## Table of lattice parameter b, mean nearest-neighbour distance and lattice parameter c for crystals of space group Pnma that contain iridium

Using VASP, the lattice parameter b, mean nearest-neighbour distance and lattice parameter c of 6 crystals of space group Pnma that contain iridium were calculated with r2SCAN. The results are tabulated below.

| crystal | b (Å) | mean nearest-neighbour distance (Å) | c (Å) |
|---|---|---|---|
| IrSi | 3.247 | 2.409 | 6.29 |
| NbIrSi | 3.790 | 2.495 | 7.29 |
| IrGe | 3.579 | 2.482 | 6.29 |
| IrC | 3.156 | 1.974 | 5.28 |
| GaIr | 2.958 | 2.546 | 6.51 |
| AlIr | 2.916 | 2.533 | 6.49 |

Of the listed crystals, NbIrSi has the largest lattice parameter c, at 7.29 Å, and IrC the smallest, at 5.28 Å. Where the mean nearest-neighbour distance is larger, the lattice parameter c is usually larger too. Not all crystals follow this pattern. For GaIr, the mean nearest-neighbour distance is 2.546 Å and thus larger than the 2.495 Å of NbIrSi, while the lattice parameter c of GaIr (6.51 Å) is smaller than that of NbIrSi (7.29 Å).